**Calculated maximum zone-centre phonon frequency without LO shift, Young's modulus, bulk modulus and mean nearest-neighbour distance of crystals of space group Cmme**

The table below lists the maximum zone-centre phonon frequency without LO shift, Young's modulus, bulk modulus and mean nearest-neighbour distance of 7 crystals of space group Cmme, as calculated with MACE-MPA-0 in MACE.

| crystal | max. phonon at Γ, no LO shift (cm⁻¹) | Young's modulus (GPa) | bulk modulus (GPa) | mean nearest-neighbour distance (Å) |
|---|---|---|---|---|
| NaAuO | 559 | 15.24 | 33.9 | 2.0977 |
| Mg3CO | 570 | 143.05 | 77.8 | 2.2219 |
| Zn3AsP | 292 | 45.04 | 69.9 | 2.4898 |
| RuMoSi4 | 353 | 272.75 | 208.9 | 2.5477 |
| NbMo | 238 | 189.28 | 252.1 | 2.7303 |
| WMo | 233 | 359.80 | 341.2 | 2.7349 |
| PtRhPb4 | 113 | 55.85 | 71.9 | 2.9508 |

No crystal in the table exceeds Mg3CO in maximum zone-centre phonon frequency without LO shift, which reaches 570 cm⁻¹ there, and none falls below PtRhPb4, at 113 cm⁻¹. As a rule, though not always, the crystals whose mean nearest-neighbour distance is larger are those whose maximum zone-centre phonon frequency without LO shift is lower. An exception is Mg3CO: its mean nearest-neighbour distance is larger than that of NaAuO (2.2219 Å against 2.0977 Å), yet its maximum zone-centre phonon frequency without LO shift is higher (570 cm⁻¹ against 559 cm⁻¹).